### Distance to the site's neighbours and change in volume per atom of point defects in crystals that contain sulfur

Calculations with r2SCAN+D3(BJ) in VASP give the distance to the site's neighbours and change in volume per atom of the 7 point defects in crystals that contain sulfur shown in the table.

| crystal | crystal structure | defect | mean distance to neighbours (Å) | change in volume (%) |
|---|---|---|---|---|
| Ga4Se3S | P3m1 | 6.25% Si | 2.3769 | -0.56 |
| VSnSe2S2 | P-3m1 | Al-doped, cell of 24 atoms | 2.4223 | -5.25 |
| Sn2SeS3 | P3m1 | Al-doped, cell of 24 atoms | 2.4666 | -4.49 |
| WMoS4 | P-6m2 | 6.25% Cl | 2.5279 | 0.45 |
| Mo2Se3S | P3m1 | 12.5% Nb | 2.5523 | 0.47 |
| MoTeS | Pm | 12.5% Bi | 2.8539 | -0.32 |
| Nb2W2SeS7 | P3m1 | 4.76% Sb | 2.9234 | 1.53 |

A larger distance to the site's neighbours mostly goes with a larger change in volume per atom in this table. The trend does not hold for every pair. Al-doped VSnSe2S2 has the larger distance to the site's neighbours (2.4223 Å against 2.3769 Å), yet its change in volume per atom is smaller than that of Ga4Se3S with 6.25% Si (-5.25 % against -0.56 %). The distance to the site's neighbours is largest for Nb2W2SeS7 with 4.76% Sb and smallest for Ga4Se3S with 6.25% Si, at 2.9234 Å and 2.3769 Å respectively.